Calculated mean nearest-neighbour distance and formation energy of crystals of four elements

For 13 crystals of four elements, the mean nearest-neighbour distance and formation energy were computed at the MACE-MPA-0 level with MACE. The results are collected in the table. Mean atomic masses are obtained from the formulas alone and were not calculated.

```
crystal     structure  mean nearest-neighbour distance (Å)  formation energy (eV/atom)  mean atomic mass (u)
YScAl2O6         P3m1                                2.041                      -3.029                  28.4
BaHfAl2O6       I-42m                                2.039                      -3.028                  46.6
SrZrGa2O6         R32                                2.034                      -2.495                  41.4
LiZr2AsO6      P4/mmm                                2.223                      -2.170                  36.0
NaLaRu2O6      P4/mmm                                2.127                      -1.795                  46.0
Hf2TiNbN4        Pmmm                                2.199                      -1.589                  69.2
Hf4BiAsP2       P-6m2                                2.645                      -1.000                 132.5
Nb6WC2N5         P3m1                                2.224                      -0.686                  59.7
TiPtRu3Si5       P4mm                                2.560                      -0.514                  68.7
Zn2PbTe2Se         Cm                                2.671                      -0.424                 112.0
Zr3HfSi2C2         Pm                                2.324                      -0.399                  66.5
ScTaZnRe        F-43m                                2.770                      -0.172                 119.4
TaCrMoC3         P3m1                                2.112                      -0.153                  60.8
```

- The mean nearest-neighbour distance is mostly larger where the mean atomic mass is higher.
- This tendency is not followed by BaHfAl2O6 and LiZr2AsO6. Although BaHfAl2O6 has the higher mean atomic mass (46.6 u against 36.0 u), its mean nearest-neighbour distance is smaller (2.039 Å against 2.223 Å).
- The mean nearest-neighbour distance ranges from 2.034 Å for SrZrGa2O6 to 2.770 Å for ScTaZnRe.